Formation energy and mean nearest-neighbour distance of crystals that contain tin

We run SevenNet-l3i5 calculations in SevenNet on 11 crystals that contain tin and collect their formation energy and mean nearest-neighbour distance in the table below.

<table>
<tr><th>crystal</th><th>structure</th><th>formation energy (eV/atom)</th><th>mean nearest-neighbour distance (Å)</th></tr>
<tr><td>HfSi2SnO8</td><td>P-4</td><td>-2.54</td><td>1.688</td></tr>
<tr><td>ZrSi2SnO8</td><td>Cm</td><td>-2.49</td><td>1.707</td></tr>
<tr><td>ZrHfSn2O8</td><td>P-1</td><td>-2.50</td><td>2.091</td></tr>
<tr><td>Hf4Zn3SnO12</td><td>Im-3</td><td>-2.57</td><td>2.106</td></tr>
<tr><td>Zr3SnPb2O9</td><td>P4/mmm</td><td>-2.34</td><td>2.274</td></tr>
<tr><td>SiSn2C</td><td>P3m1</td><td>0.69</td><td>2.350</td></tr>
<tr><td>Ge7Sn</td><td>Pmm2</td><td>0.01</td><td>2.515</td></tr>
<tr><td>Mg4SnTe2S3</td><td>I4mm</td><td>-0.92</td><td>2.614</td></tr>
<tr><td>AlCuSnAs2</td><td>Pmmm</td><td>0.16</td><td>2.626</td></tr>
<tr><td>Zn5SnTe6</td><td>P3m1</td><td>-0.42</td><td>2.707</td></tr>
<tr><td>GeSn</td><td>F222</td><td>0.16</td><td>2.826</td></tr>
</table>

When the formation energy goes up, the mean nearest-neighbour distance mostly goes up with it. SiSn2C breaks this: its formation energy is 0.69 eV/atom against -0.42 eV/atom for Zn5SnTe6, so it has the higher formation energy, yet its mean nearest-neighbour distance of 2.350 Å is smaller than the 2.707 Å of Zn5SnTe6. The 5 crystals that contain oxygen have a mean formation energy of -2.49 eV/atom, and the others have one of -0.05 eV/atom.